This table holds 11 point defects in crystals that contain rhodium. Its columns give the defect formation energy and density of states near the Fermi level. All values came from PBEsol calculations in VASP.

| crystal | crystal structure | defect | defect formation energy (eV) | DOS within 0.4 eV of the Fermi level (states/eV per atom) |
|---|---|---|---|---|
| Rh | hcp | Rh vacancy, cell of 35 atoms | 1.85 | 1.639 |
| Pt5Rh3 | I4/mmm | Rh vacancy (next to 10 Pt and 2 Rh), cell of 31 atoms | 1.05 | 1.557 |
| Nb3Rh | Pm-3n | Rh vacancy, cell of 31 atoms | 4.55 | 0.968 |
| CuRh2S4 | spinel | Cu vacancy, cell of 27 atoms | 1.54 | 0.567 |
| RhO2 | P4_2/mnm | O interstitial, cell of 25 atoms | 2.99 | 0.546 |
| BaRh2As2 | I4/mmm | As vacancy, cell of 24 atoms | 2.51 | 0.545 |
| CuRh2N2Cl2 | R3m | Cu-on-Rh antisite (site 2 of 2), cell of 28 atoms | 0.75 | 0.503 |
| Al4CoNiRh2 | P4/mmm | Al-on-Co antisite, cell of 32 atoms | 1.49 | 0.452 |
| Al5Rh | Amm2 | Rh-on-Al antisite (site 3 of 5), cell of 36 atoms | −2.52 | 0.360 |
| Li4ZnRh2Pb | R3m | Zn-on-Li antisite (site 4 of 4), cell of 32 atoms | −0.19 | 0.357 |
| Al6Cu5Rh | Pmmm | Rh-on-Cu antisite (next to 8 Al and 6 Cu), cell of 24 atoms | −2.04 | 0.250 |

- Of all the crystals, the Rh vacancy in Nb3Rh reached the highest defect formation energy: 4.55 eV. The Rh-on-Al antisite in Al5Rh had the lowest defect formation energy: −2.52 eV.
- A higher defect formation energy generally went with a higher density of states near the Fermi level. This was a tendency, not a strict rule.
- An exception appeared with the As vacancy in BaRh2As2. Its defect formation energy of 2.51 eV exceeded the 1.05 eV of the Rh vacancy in Pt5Rh3. Its density of states near the Fermi level of 0.545 states/eV per atom was nonetheless lower than that of the Rh vacancy in Pt5Rh3, which was 1.557 states/eV per atom.
- The same happened with the Rh vacancy in Nb3Rh and the Rh vacancy in Rh. The Rh vacancy in Nb3Rh had a higher defect formation energy (4.55 eV for the Rh vacancy in Nb3Rh, 1.85 eV for the Rh vacancy in Rh). But its density of states near the Fermi level was lower, at 0.968 states/eV per atom compared with 1.639 states/eV per atom.
- Among the crystals that contain aluminium, 3 in all, the defect formation energy averaged −1.02 eV. The remaining crystals averaged 1.88 eV.

The defects carried no charge. Their energies assumed atoms were exchanged with the pure elements.